Calculated values: distance to the site's neighbours, change in volume per atom and density of states near the Fermi level of point defects in crystals that contain tantalum

All values in the table were calculated with PBE in VASP and give the distance to the site's neighbours, change in volume per atom and density of states near the Fermi level of 9 point defects in crystals that contain tantalum.

\begin{tabular}{lrrrrr}
\hline
crystal & crystal structure & defect & mean distance to neighbours (Å) & change in volume (\%) & DOS within 0.4 eV of the Fermi level (states/eV per atom) \\
\hline
Ta & bcc & 12.5\% Mo & 2.856 & -1.8 & 1.22 \\
TiTaMo6 & P4/mmm & Zr-doped, cell of 32 atoms & 2.787 & 1.0 & 0.64 \\
TaAl3 & Cu3Au type & Au-doped, cell of 32 atoms & 2.849 & 0.2 & 0.56 \\
TaNbWP3 & P3m1 & Pb-doped, cell of 24 atoms & 2.721 & 3.7 & 0.44 \\
TaVC2 & R-3m & 25\% Mo & 2.178 & 1.7 & 0.43 \\
TaWMo2P4 & Pmm2 & 12.5\% As, −0.8\% biaxial strain in the (001) plane & 2.516 & 1.1 & 0.39 \\
TaB2 & P6/mmm & 25\% P, +0.75\% biaxial strain in the (0001) plane & 1.979 & 24.8 & 0.33 \\
TaC & rock salt & O-doped, cell of 32 atoms & 2.394 & 0.5 & 0.31 \\
TiTaSi4 & F222 & 16.7\% Nb & 2.704 & 0.1 & 0.28 \\
\hline
\end{tabular}

- The distance to the site's neighbours ranges from 1.979 Å for TaB2 with 25% P to 2.856 Å for Ta with 12.5% Mo.
- A higher density of states near the Fermi level mostly goes with a larger distance to the site's neighbours.
- Compared with TiTaSi4 with 16.7% Nb, TaVC2 with 25% Mo has the higher density of states near the Fermi level (0.43 states/eV per atom against 0.28 states/eV per atom), yet its distance to the site's neighbours is smaller, at 2.178 Å against 2.704 Å.